Let's start with the table. It holds the maximum shift of a host atom and gap between filled and empty levels of 7 tellurium vacancies, all computed with PBE in CP2K 2026.2.

| crystal | crystal structure | defect | max. shift of a host atom (Å) | gap between filled and empty levels (eV) |
|---|---|---|---|---|
| Sb2TeSeS | – | Te vacancy (6-fold site), sheet, cell of 19 atoms | 0.618 | 0.9 |
| Cd2TeSe | P-4m2 | Te vacancy, cell of 31 atoms | 0.852 | 0.9 |
| GeBiSbTe4 | – | Te vacancy (next to 3 Bi and 3 Ge), sheet, cell of 27 atoms | 0.168 | 0.4 |
| InBi2SbTe6 | – | Te vacancy (next to 4 Bi, 1 In and 1 Sb), sheet, cell of 19 atoms | 0.343 | 0.0 |
| Hg3Te2S | P3m1 | Te vacancy (site 1 of 2), cell of 23 atoms | 0.672 | 0.0 |
| BiSbTe2Se | – | Te vacancy (next to 1 Bi and 2 Sb), sheet, cell of 19 atoms | 0.200 | 0.4 |
| Sb4Te5Se | – | Te vacancy (site 2 of 3), sheet, cell of 19 atoms | 0.214 | 0.3 |

Sorting by gap between filled and empty levels tells you little about the maximum shift of a host atom. The two don't follow each other in any obvious way in this set. Averaged over the 3 crystals that contain bismuth, the maximum shift of a host atom is 0.237 Å. Over the remaining crystals it is 0.589 Å. If you scan the maximum shift of a host atom column, the top value belongs to the Te vacancy in Cd2TeSe with 0.852 Å and the bottom value to the Te vacancy in GeBiSbTe4 with 0.168 Å.